Computed gap between filled and empty levels and maximum atomic spin moment of point defects in crystals that contain sulfur

Calculations with HSE06+D3(BJ) in VASP supplied the gap between filled and empty levels and maximum atomic spin moment shown for the 7 point defects in crystals that contain sulfur in this table. Structural relaxation was done separately, with PBE, prior to the calculations reported here.

| crystal | crystal structure | defect | gap between filled and empty levels (eV) | max. spin moment of an atom (μB) |
|---|---|---|---|---|
| Ga2CS | P3m1 | Ga vacancy (3-fold site), +2% biaxial strain in the (0001) plane, cell of 35 atoms | 1.262 | 0.1 |
| NaBiS2 | R-3m | S-on-Bi antisite, cell of 28 atoms | 1.000 | 0.3 |
| AlGaS3 | C2/m | Ga vacancy, cell of 29 atoms | 0.806 | 0.4 |
| SnS2 | – | As-doped, sheet, cell of 36 atoms | 0.524 | 0.2 |
| CdSbS2Cl | Pnma | 25% Se | 0.000 | 0.5 |
| GaS | – | I-doped, sheet, cell of 36 atoms | 0.000 | 0.1 |
| Mg3Se2S | P3m1 | Sb-doped, cell of 24 atoms | 0.000 | 0.3 |

Plotted against each other, the gap between filled and empty levels and the maximum atomic spin moment of these crystals scatter without a clear trend.